Below, 9 crystals of space group P6_322 that contain oxygen are listed together with their lattice parameter a and density, which were obtained from PBEsol calculations in the unnamed code.

```json
[
  {"crystal": "ReO3", "a (Å)": 4.85, "density (g/cm³)": 8.599},
  {"crystal": "BaGa2O4", "a (Å)": 5.29, "density (g/cm³)": 5.136},
  {"crystal": "BaAl2O4", "a (Å)": 5.18, "density (g/cm³)": 4.104},
  {"crystal": "Ni3O", "a (Å)": 4.68, "density (g/cm³)": 8.035},
  {"crystal": "CO2", "a (Å)": 4.07, "density (g/cm³)": 2.796},
  {"crystal": "RuO3", "a (Å)": 4.71, "density (g/cm³)": 5.947},
  {"crystal": "SiO2", "a (Å)": 5.06, "density (g/cm³)": 2.093},
  {"crystal": "GeO2", "a (Å)": 5.14, "density (g/cm³)": 3.292},
  {"crystal": "SnO2", "a (Å)": 5.68, "density (g/cm³)": 3.479}
]
```

The highest density in the table is found for ReO3 (8.599 g/cm³), the lowest for SiO2 (2.093 g/cm³). No consistent trend of the lattice parameter a with the density could be identified in the table.